For 11 point defects in crystals that contain nitrogen, the maximum shift of a host atom, outward shift of the neighbours and defect formation energy were calculated with PET-OMat-S using UPET 0.3.1. The values are given below.

| crystal | crystal structure | defect | max. shift of a host atom (Å) | mean outward shift of neighbours (Å) | defect formation energy (eV) |
|---|---|---|---|---|---|
| TaWN2 | Pmm2 | Ta-on-W antisite, cell of 32 atoms | 0.021 | 0.0 | -1.94 |
| CrMoN2 | Pmm2 | Cr-on-Mo antisite, cell of 32 atoms | 0.044 | 0.0 | -0.38 |
| ZrHfTiN3 | P3m1 | Ti-on-Hf antisite, cell of 24 atoms | 0.062 | 0.0 | 0.23 |
| ZrN | NiAs type | N vacancy, +1.5% biaxial strain in the (0001) plane, cell of 35 atoms | 0.066 | 0.0 | -0.16 |
| Sc2AlInN4 | Pmm2 | In vacancy, cell of 31 atoms | 0.079 | 0.0 | 4.08 |
| Hf2CN | R-3m | Hf vacancy, cell of 27 atoms | 0.127 | 0.1 | 4.75 |
| ZrTiN2 | R-3m | N vacancy, cell of 27 atoms | 0.130 | 0.1 | 2.89 |
| V2SiS2N2 | P-6m2 | Si-on-S antisite, cell of 28 atoms | 0.153 | 0.0 | 2.36 |
| Ga2InN3 | P3m1 | Ga vacancy (site 1 of 4), cell of 35 atoms | 0.369 | 0.3 | 6.57 |
| Al2GaIn3N6 | P3m1 | N vacancy (next to 1 Al and 3 In), cell of 35 atoms | 0.466 | 0.0 | 1.23 |
| Al2In2P3N | P3m1 | N vacancy, cell of 31 atoms | 0.472 | 0.0 | 0.60 |

The highest defect formation energy in the table is found for the Ga vacancy in Ga2InN3 (6.57 eV), and the lowest defect formation energy for the Ta-on-W antisite in TaWN2 (-1.94 eV). On the whole, defect formation energy increases along with outward shift of the neighbours: where the outward shift of the neighbours is larger, the defect formation energy is usually higher too. An exception is found for the N vacancy in ZrTiN2 and the In vacancy in Sc2AlInN4: the N vacancy in ZrTiN2 has the larger outward shift of the neighbours of the two (0.1 Å against 0.0 Å), yet its defect formation energy is lower (2.89 eV against 4.08 eV). The energies given are for neutral defects, where atoms are exchanged with the pure elements.